## Overview of the surface energy and mean nearest-neighbour distance of films with (111) faces

For 6 films with (111) faces, I calculated the surface energy and mean nearest-neighbour distance with AM05 as implemented in SIESTA 5.4.2. The results are collected in the following table.

```json
[
  {"crystal": "VZn3(111)", "crystal structure": "Cu3Au type", "film": "6.5 Å", "surface energy (J/m²)": 2.41, "mean nearest-neighbour distance (Å)": 2.59},
  {"crystal": "NiCu3(111)", "crystal structure": "Cu3Au type", "film": "6.1 Å", "surface energy (J/m²)": 2.18, "mean nearest-neighbour distance (Å)": 2.47},
  {"crystal": "Cu2O(111)", "crystal structure": "Pn-3m", "film": "4.9 Å", "surface energy (J/m²)": 0.96, "mean nearest-neighbour distance (Å)": 1.84},
  {"crystal": "Cu3Pt(111)", "crystal structure": "Cu3Au type", "film": "10.6 Å", "surface energy (J/m²)": 1.98, "mean nearest-neighbour distance (Å)": 2.56},
  {"crystal": "Ni(111)", "crystal structure": "fcc", "film": "4.0 Å", "surface energy (J/m²)": 2.67, "mean nearest-neighbour distance (Å)": 2.40},
  {"crystal": "Fe(111)", "crystal structure": "bcc", "film": "10.5 Å", "surface energy (J/m²)": 3.48, "mean nearest-neighbour distance (Å)": 2.35}
]
```

The mean nearest-neighbour distance and the surface energy do not appear to be related in any clear way here. Of the crystals in the table, VZn3(111) has the largest mean nearest-neighbour distance (2.59 Å) and Cu2O(111) the smallest (1.84 Å).